Results for crystals that contain tin: elastic constant C44, transverse speed of sound and bulk modulus

The table lists elastic constant C44, transverse speed of sound and bulk modulus for 16 crystals that contain tin. I calculated every value with SevenNet-0, running SevenNet.

```
crystal         structure  C44 (GPa)  transverse speed of sound (km/s)  bulk modulus (GPa)
Ge3Sn3N8              P-6      42.06                             2.927              119.20
Si2Sn2Pb              R3m      10.39                             1.469               47.59
ZrNiSn              P-62m      30.49                             1.726              124.49
Ni3Sn          Cu3Au type      63.59                             2.372              172.36
Zn2GeSnAs4            I-4      18.73                             1.698               52.01
Si6GeSnC6             R3m      52.81                             4.028              154.01
Sr2ZrSnO6            P4mm      27.43                             3.168              138.78
CuAgHgSnTe4           I-4      11.68                             1.178               40.37
Zn4SiSnO8             I-4      41.27                             2.514              111.19
Co3Sn2Te2            R-3m      52.71                             2.142              116.57
SnPb4Se3S2           R-3m      33.21                             1.662               45.72
Ca6GeSnO2          P4/mmm      33.94                             2.973               55.88
SnO2               rutile      74.27                             3.418              167.82
Mg2GeSnO6              R3      60.03                             3.741              149.08
KTlSnF6              P3m1       7.60                             1.329               23.79
HfNiSn       half-Heusler      27.74                             1.758              125.74
```

Where the transverse speed of sound is higher, the bulk modulus tends to be higher too. Ca6GeSnO2 and HfNiSn go the other way. The transverse speed of sound is 2.973 km/s for Ca6GeSnO2 and 1.758 km/s for HfNiSn, so higher for Ca6GeSnO2, but the bulk modulus of Ca6GeSnO2 is lower, 55.88 GPa against 125.74 GPa.